The table lists the mean nearest-neighbour distance and density of 16 crystals of two elements, calculated with MACE-MPA-0 in MACE.

```
crystal   structure  mean nearest-neighbour distance (Å)  density (g/cm³)
GeC       rock salt                               2.2270             6.36
Ag2S          Pn-3m                               2.3654             5.05
Ru2Ge3        P-4c2                               2.4295             8.96
AlCu           Cmmm                               2.5309             5.43
Ge3Sn          C2/m                               2.5322             5.30
Ti3Rh5         Pbam                               2.5750             9.35
InNi3    Cu3Au type                               2.6447             9.23
CoSn2        I4/mcm                               2.7424             8.83
Al3Cu        I4/mmm                               2.7638             3.97
Ru3Sb    Cu3Au type                               2.7946            11.43
Al3Ag          Cmmm                               2.8334             4.70
AsTe      NiAs type                               2.9653             6.50
ZrAl         P4/mmm                               2.9934             5.09
Th2Al        I4/mcm                               3.0932             9.71
CaI2         rutile                               3.1434             3.70
TmMg3    Cu3Au type                               3.2783             4.03
```

Across these crystals, mean nearest-neighbour distance and density do not follow each other in any clear way. Ru3Sb and Al3Ag have nearly the same mean nearest-neighbour distance (2.7946 Å and 2.8334 Å) but clearly different density: 11.43 g/cm³ against 4.70 g/cm³. Of all entries, Ru3Sb has the highest density (11.43 g/cm³) and CaI2 the lowest density (3.70 g/cm³).